Young's modulus, elastic constant C13 and formation energy for a set of crystals of space group I4/mmm that contain oxygen

This table holds the Young's modulus, elastic constant C13 and formation energy of 10 crystals of space group I4/mmm that contain oxygen. All values were computed in the unnamed plane-wave code at the PBE level.

| crystal | Young's modulus (GPa) | C13 (GPa) | formation energy (eV/atom) |
|---|---|---|---|
| LiAuO | 62.82 | 46.3 | -0.99 |
| LiAgO | 62.98 | 39.5 | -1.03 |
| BaO2 | 88.97 | 35.3 | -1.88 |
| Ba3V2O7 | 152.13 | 71.2 | -2.67 |
| Ba3Sn2O7 | 155.54 | 67.5 | -2.27 |
| Ba3Zr2O7 | 166.12 | 68.5 | -3.17 |
| TaNbAl2Pb4O12 | 249.47 | 111.9 | -2.14 |
| Ba4TaNbAl2O12 | 251.17 | 99.1 | -2.91 |
| Zr3NbO8 | 262.12 | 114.0 | -3.06 |
| Sr4TaNbAl2O12 | 265.94 | 95.2 | -2.97 |

The highest Young's modulus in the set belongs to Sr4TaNbAl2O12 at 265.94 GPa, the lowest to LiAuO at 62.82 GPa. Sorting by Young's modulus roughly sorts by elastic constant C13 as well, in the same direction. This does not hold for BaO2 against LiAuO. With 88.97 GPa its Young's modulus is higher than the 62.82 GPa of LiAuO, but its elastic constant C13 is lower: 35.3 GPa compared with 46.3 GPa. The mean Young's modulus is 257.18 GPa for the 4 crystals that contain niobium and 114.76 GPa for those that do not.